Calculated mean nearest-neighbour distance, Debye temperature, minimum optical phonon frequency and Young's modulus of crystals that contain ruthenium

This table reports calculated mean nearest-neighbour distance, Debye temperature, minimum optical phonon frequency and Young's modulus for 14 crystals that contain ruthenium. All values come from MACE-MPA-0 calculations performed in MACE 0.3.16.

\begin{tabular}{lrrrrr}
\hline
crystal & structure & mean nearest-neighbour distance (Å) & elastic Debye temperature (K) & min. optical phonon at Γ (cm⁻¹) & Young's modulus (GPa) \\
\hline
TiRuO4 & I4\_1md & 1.9474 & 563 & 109.5 & 203 \\
Ni3RuSi4 & Pm & 2.3276 & 513 & 128.3 & 213 \\
CoRuSiGe & P2\_1 & 2.3636 & 489 & 130.4 & 261 \\
Al2CoCuRu2 & Cmmm & 2.5340 & 476 & 80.3 & 236 \\
V6RuGe & Pm-3 & 2.4164 & 474 & 116.1 & 223 \\
KLaRu2O6 & Amm2 & 2.1261 & 449 & 88.8 & 162 \\
NiPtRu2 & Cm & 2.6099 & 423 & 95.5 & 331 \\
Ba2RuSnO6 & C2/m & 2.2054 & 393 & 70.9 & 145 \\
Sr2RuSnO6 & C2/m & 2.1308 & 390 & 79.2 & 126 \\
NiCu2Ru & Pmm2 & 2.5471 & 372 & 101.9 & 170 \\
NiRuMo & C2/m & 2.5522 & 348 & 82.6 & 175 \\
VIrRuGe & P4mm & 2.5936 & 327 & 49.0 & 187 \\
CoRuSn4 & P4/mmm & 2.6928 & 229 & 63.5 & 81 \\
PtRuW6 & P4/mmm & 2.7818 & 197 & 31.3 & 113 \\
\hline
\end{tabular}

With a mean nearest-neighbour distance of 2.7818 Å, PtRuW6 stands at the top of the set. TiRuO4 stands at the bottom, with 1.9474 Å. On the whole, a higher Debye temperature is accompanied by a smaller mean nearest-neighbour distance. Al2CoCuRu2 and Sr2RuSnO6 go against this tendency. Al2CoCuRu2 has the higher Debye temperature of the two (476 K against 390 K). Yet its mean nearest-neighbour distance is larger: 2.5340 Å against 2.1308 Å. Calculations of this type leave open whether all of these crystals can be made. Several of them exist only on paper.